**Results for films with (11-20) faces that contain chlorine (electron affinity, surface energy, ionisation energy and minimum direct gap)**

For this table I ran GPAW with PBEsol on 16 films with (11-20) faces that contain chlorine and took their electron affinity, surface energy, ionisation energy and minimum direct gap from the output.

```
crystal             crystal structure    film  electron affinity (eV)  surface energy (J/m²)  ionisation energy (eV)  minimum direct gap (eV)
Cs2BrCl(11-20)                   R-3m   5.0 Å                    1.27                  0.161                   5.547                    4.272
RbKCl2(11-20)                    R-3m   6.8 Å                    1.46                  0.262                   5.574                    4.114
Na2HCl(11-20)                    R-3m   5.6 Å                    1.54                  0.364                   4.562                    3.018
K2BrCl(11-20)                    R-3m   6.8 Å                    1.62                  0.260                   5.522                    3.903
Li2HCl(11-20)                    R-3m  11.6 Å                    1.77                  0.327                   5.341                    3.569
Li2BrCl(11-20)                   P3m1   4.0 Å                    1.96                  0.187                   7.469                    5.606
Na3YCl6(11-20)                    R-3  10.5 Å                    2.60                  0.290                   6.995                    4.397
LiCuBrCl(11-20)                  P3m1   7.8 Å                    2.91                  0.104                   5.306                    2.391
LiAgCl2(11-20)                   R-3m   5.6 Å                    3.11                  0.336                   5.320                    2.255
Mg2BrCl3(11-20)                 P-6m2   4.3 Å                    3.38                  0.068                   7.042                    3.662
Tl2BrCl(11-20)                   R-3m   6.8 Å                    3.50                  0.217                   5.199                    1.785
Mg2AsCl(11-20)                    R3m   4.4 Å                    3.73                  0.327                   5.384                    1.888
CuCl(11-20)                  wurtzite   7.5 Å                    3.99                  0.061                   5.348                    1.354
LiInAsCl(11-20)                   R3m   6.3 Å                    4.00                  0.457                   5.042                    1.065
Cs2TiBr3Cl3(11-20)                R3m   3.7 Å                    4.45                  0.113                   6.449                    2.007
Ag2BrCl(11-20)                   R-3m   7.9 Å                    4.68                  0.339                   5.634                    0.950
```

I see a general trend: a larger minimum direct gap usually comes with a smaller electron affinity. An exception I noticed is Na3YCl6(11-20): its minimum direct gap of 4.397 eV is above the 3.018 eV of Na2HCl(11-20), but its electron affinity, 2.60 eV, is larger than the 1.54 eV I get for Na2HCl(11-20). Ag2BrCl(11-20) comes out on top in electron affinity at 4.68 eV, while Cs2BrCl(11-20) sits at the bottom with 1.27 eV.